The values in the table are the electron affinity and ionisation energy of 10 films with (010) faces, each calculated with LDA in GPAW. All crystal structures had been relaxed beforehand using r2SCAN.

```
crystal	crystal structure	film	electron affinity (eV)	ionisation energy (eV)
SiGe(010)	Cm	3.9 Å, H-capped	2.942	5.0
PbSO3(010)	P2_1/m	10.6 Å	3.439	6.4
Sr2PdO3(010)	Immm	7.9 Å	3.631	3.7
CdSb(010)	Pbca	8.3 Å	4.038	4.7
Al2Se3(010)	Cc	6.7 Å	4.051	6.1
AlIn2Sb3(010)	Imm2	20.3 Å	4.323	4.8
AlIn2As3(010)	Imm2	12.6 Å	4.379	5.1
Ga3In3Sb2As4(010)	Cm	6.4 Å	4.636	4.7
Al4Sb2AsP(010)	Cm	6.2 Å	5.022	5.2
OsP2(010)	Pnnm	8.8 Å	5.354	5.4
```

There was no obvious pattern connecting the electron affinity to the ionisation energy in this set. Averaged over the 3 crystals that contain arsenic, the electron affinity came to 4.679 eV. For the others it was 3.968 eV. At one end of the range was OsP2(010), with an electron affinity of 5.354 eV. At the other was SiGe(010), with 2.942 eV. Although the electron affinity of CdSb(010) (4.038 eV) was close to that of Al2Se3(010) (4.051 eV), their ionisation energies differed markedly, at 4.7 eV and 6.1 eV.